This table gives calculated values of the formation energy, mean nearest-neighbour distance and maximum atomic spin moment for 11 crystals of four elements. All values come from PBEsol calculations run in the unnamed code.

```
crystal,formation energy (eV/atom),mean nearest-neighbour distance (Å),max. spin moment of an atom (μB)
HfVSn2O8 (Immm),-2.2959,1.9867,0.831
VNiBiO6 (Cc),-1.3108,1.8119,0.895
VGaCu4O8 (I-4m2),-1.1886,1.8314,0.425
LuCrAsS (P4/nmm),-0.8527,2.5255,2.587
Eu3Zn6As4P2 (C2/m),-0.7110,2.5471,6.713
ZrFeN2Cl (F222),-0.6341,2.0072,2.371
LaTbFeCo3 (R3m),-0.1174,2.5618,5.813
MnFe2Ni12Pd (R-3m),-0.0432,2.4661,2.917
Mn3FeNi3Pt (P-4m2),0.0058,2.5128,3.051
CoNiPtRu (P4mm),0.0324,2.5465,1.062
In2Co3Pd3Bi2 (Pmm2),0.0618,2.5280,1.325
```

If you compare the maximum atomic spin moment and the mean nearest-neighbour distance column, you will see that a larger maximum atomic spin moment mostly goes with a larger mean nearest-neighbour distance. One exception is MnFe2Ni12Pd, whose maximum atomic spin moment of 2.917 μB is larger than the 1.062 μB of CoNiPtRu, whilst its mean nearest-neighbour distance, 2.4661 Å, is smaller than 2.5465 Å. The mean nearest-neighbour distance ranges from 1.8119 Å for VNiBiO6 to 2.5618 Å for LaTbFeCo3.